# Worked example: product of resistivity and mean free path and phonon-limited resistivity at 300 K of crystals with the rock-salt structure

Here are 11 crystals with the rock-salt structure together with their product of resistivity and mean free path and phonon-limited resistivity at 300 K. These values are calculated, not measured: the method is PBEsol, and the program is the unnamed code.

| crystal | resistivity × mean free path (×10⁻¹⁶ Ω m²) | resistivity from phonons at 300 K (μΩ cm) |
|---|---|---|
| YSb | 50.04 | 18.2 |
| ZrB | 7.18 | 9.9 |
| TiSi | 34.91 | 49.6 |
| HfB | 6.92 | 8.5 |
| InTe | 11.61 | 18.1 |
| NiH | 6.89 | 4.2 |
| SnP | 8.86 | 7.0 |
| GaTe | 10.14 | 12.9 |
| TiN | 5.96 | 14.2 |
| LaSe | 11.69 | 18.3 |
| NbC | 7.09 | 17.9 |

Reading down the phonon-limited resistivity at 300 K column, TiSi has the highest value at 49.6 μΩ cm, and NiH has the lowest at 4.2 μΩ cm. As a rule, product of resistivity and mean free path and phonon-limited resistivity at 300 K move together in this table. A larger product of resistivity and mean free path tends to come with a higher phonon-limited resistivity at 300 K, though not in every case. Compare SnP and TiN. SnP has the larger product of resistivity and mean free path, 8.86 ×10⁻¹⁶ Ω m² against 5.96 ×10⁻¹⁶ Ω m². But its phonon-limited resistivity at 300 K, 7.0 μΩ cm, is lower than the 14.2 μΩ cm of TiN. Likewise, compare GaTe with NbC. Although GaTe has the larger product of resistivity and mean free path of the two (10.14 ×10⁻¹⁶ Ω m² against 7.09 ×10⁻¹⁶ Ω m²), its phonon-limited resistivity at 300 K is lower (12.9 μΩ cm against 17.9 μΩ cm).